Crystals that contain antimony: calculated shear modulus, maximum zone-centre phonon frequency without LO shift and bulk modulus

The shear modulus, maximum zone-centre phonon frequency without LO shift and bulk modulus shown in the table for 9 crystals that contain antimony are not measured but computed, using PBE as implemented in the unnamed plane-wave code.

| crystal | shear modulus (GPa) | max. phonon at Γ, no LO shift (cm⁻¹) | bulk modulus (GPa) |
|---|---|---|---|
| Sr4AlSbO8 (C2/m) | 69 | 741.3 | 112 |
| Al4SbAsP2 (Pm) | 39 | 407.5 | 67 |
| Al4SbAs2P (Cm) | 38 | 399.7 | 65 |
| AlGaSbAs (R3m) | 34 | 310.3 | 55 |
| GaAlSb2 (C2/m) | 28 | 247.3 | 51 |
| Ca4BiSbO (I4mm) | 29 | 302.1 | 43 |
| Ca3Al2GaSb (Imm2) | 27 | 377.7 | 41 |
| GaInSb2 (P-4m2) | 23 | 187.8 | 40 |
| Na3SbSe4 (I-43m) | 5 | 240.5 | 19 |

Crystals with a higher bulk modulus tend to have a higher shear modulus as well, although this is a tendency rather than a strict rule. A counterexample is provided by GaAlSb2, whose bulk modulus of 51 GPa is higher than the 43 GPa of Ca4BiSbO, while its shear modulus (28 GPa) is nevertheless lower than the 29 GPa of Ca4BiSbO.